## Computed gap between filled and empty levels and maximum atomic spin moment of point defects in crystals that contain hafnium

Calculations with Quantum ESPRESSO 7.5 at the PBEsol level supply the gap between filled and empty levels and maximum atomic spin moment of the 8 point defects in crystals that contain hafnium assembled in the table. The structures had been optimised beforehand with PBE, a different method from that of the present calculations.

```
crystal  crystal structure                                      defect  gap between filled and empty levels (eV)  max. spin moment of an atom (μB)
HfSiC2                 R3m                Hf vacancy, cell of 27 atoms                                      0.00                             0.397
Hf3GeO8                 C2  Hf vacancy (site 1 of 2), cell of 23 atoms                                      0.07                             0.289
KLiHfN2              P-4m2                Hf vacancy, cell of 29 atoms                                      0.00                             0.434
HfO2              I4_1/amd                  Sc-doped, cell of 30 atoms                                      0.00                             0.076
HfSiO4            I4_1/amd                                      25% Nb                                      0.68                             0.531
ZrHfO4               P-4m2                   N-doped, cell of 24 atoms                                      0.26                             0.503
ZrHf3O8               Pmm2                  Ta-doped, cell of 24 atoms                                      0.00                             0.339
ZrHf2N4                 Pm            F interstitial, cell of 29 atoms                                      0.24                             0.420
```

- Sc-doped HfO2 has the smallest maximum atomic spin moment in the table, 0.076 μB, whereas that of HfSiO4 with 25% Nb, 0.531 μB, is the largest.
- The data suggest that the gap between filled and empty levels is generally larger in crystals whose maximum atomic spin moment is larger.
- One pair that goes against it is the Hf vacancy in KLiHfN2 and the Hf vacancy in Hf3GeO8. Although the Hf vacancy in KLiHfN2 has the larger maximum atomic spin moment, 0.434 μB compared with 0.289 μB, its gap between filled and empty levels of 0.00 eV is smaller than the 0.07 eV of the Hf vacancy in Hf3GeO8.